In the table that follows, 16 point defects in crystals that contain iron are listed together with their change in volume per atom and distance to the site's neighbours, as calculated with PBEsol in VASP 6.6.1.

<table>
<tr><th>crystal</th><th>crystal structure</th><th>defect</th><th>change in volume (%)</th><th>mean distance to neighbours (Å)</th></tr>
<tr><td>FeF3</td><td>R-3c</td><td>Cl-doped, cell of 32 atoms</td><td>3.267</td><td>2.276</td></tr>
<tr><td>Sc2FeBiO6</td><td>R3</td><td>Pb-doped, cell of 40 atoms</td><td>3.090</td><td>2.201</td></tr>
<tr><td>FeCoNiPt</td><td>Pmmm</td><td>25% Pd</td><td>2.506</td><td>2.627</td></tr>
<tr><td>LiFeAs</td><td>P4/nmm</td><td>In-doped, cell of 24 atoms</td><td>2.408</td><td>2.774</td></tr>
<tr><td>TiFe</td><td>CsCl type</td><td>Ag-doped, cell of 32 atoms</td><td>2.196</td><td>2.622</td></tr>
<tr><td>Fe6CoPt</td><td>P4/mmm</td><td>Au-doped, cell of 32 atoms</td><td>2.050</td><td>2.536</td></tr>
<tr><td>Fe2CoNiB4</td><td>Pm</td><td>12.5% Ga</td><td>1.530</td><td>2.243</td></tr>
<tr><td>ZrFe2</td><td>cubic Laves</td><td>Pt-doped, cell of 24 atoms</td><td>1.494</td><td>2.544</td></tr>
<tr><td>VFeBi</td><td>half-Heusler</td><td>Ta-doped, cell of 24 atoms</td><td>1.110</td><td>2.562</td></tr>
<tr><td>TiFe2Sn</td><td>Heusler</td><td>12.5% Nb</td><td>0.700</td><td>2.586</td></tr>
<tr><td>Fe2Ni9Pt</td><td>P4/mmm</td><td>5.56% Cu</td><td>0.467</td><td>2.491</td></tr>
<tr><td>MnFeNi5Pt</td><td>P4/mmm</td><td>10% Li</td><td>0.436</td><td>2.525</td></tr>
<tr><td>FeCo</td><td>CsCl type</td><td>Al-doped, cell of 32 atoms</td><td>0.260</td><td>2.452</td></tr>
<tr><td>Al2Fe</td><td>I4/mmm</td><td>Zn-doped, cell of 27 atoms</td><td>-0.022</td><td>2.716</td></tr>
<tr><td>Fe3Co</td><td>R-3m</td><td>20% Ni</td><td>-0.028</td><td>2.439</td></tr>
<tr><td>NaFeO2</td><td>C2/m</td><td>Co-doped, cell of 32 atoms</td><td>-0.857</td><td>1.949</td></tr>
</table>

Among the crystals listed, Cl-doped FeF3 has the largest change in volume per atom, at 3.267 %, whereas the smallest change in volume per atom, -0.857 %, belongs to Co-doped NaFeO2. The distance to the site's neighbours and the change in volume per atom do not appear to be related in any clear way for the crystals listed here. A nearly equal distance to the site's neighbours is found for Cl-doped FeF3 (2.276 Å) and Fe2CoNiB4 with 12.5% Ga (2.243 Å), whereas the change in volume per atom is 3.267 % for the former and 1.530 % for the latter.